The following table holds 12 point defects in crystals that contain aluminium. For each of them the change in volume per atom and substitution energy were calculated with r2SCAN, and the program used was the unnamed code.

| crystal | crystal structure | defect | change in volume (%) | substitution energy (eV) |
|---|---|---|---|---|
| Zr2Al4C5 | R-3m | N-doped, cell of 33 atoms | -0.93 | -3.4 |
| Al2Ru | I4/mmm | Ge-doped, cell of 48 atoms | 0.08 | 1.1 |
| Al | I4/mmm | Pb-doped, cell of 36 atoms | 2.97 | 1.8 |
| AlAs | zinc blende | Cu-doped, cell of 32 atoms | -0.63 | 2.8 |
| AlNi | CsCl type | Mn-doped, cell of 32 atoms | 0.22 | 1.4 |
| LaAlO3 | R-3c | Ta-doped, cell of 40 atoms | -0.31 | 7.4 |
| AlRu | CsCl type | Cd-doped, cell of 32 atoms | 1.47 | 1.0 |
| Al2O3 | C2/m | Er-doped, cell of 60 atoms | 2.33 | 0.8 |
| GaAlAs2 | P3m1 | Pb-doped, cell of 48 atoms | 1.81 | 2.0 |
| AlN | zinc blende | Zn-doped, cell of 54 atoms | 0.56 | 4.8 |
| AlSb | zinc blende | Hg-doped, cell of 54 atoms | 0.49 | 1.3 |
| AlB2 | P6/mmm | Sn-doped, cell of 24 atoms | 6.28 | 3.9 |

The substitution energy and the change in volume per atom do not appear to be related in any clear way here. The change in volume per atom is largest for Sn-doped AlB2, at 6.28 %, and smallest for N-doped Zr2Al4C5, at -0.93 %.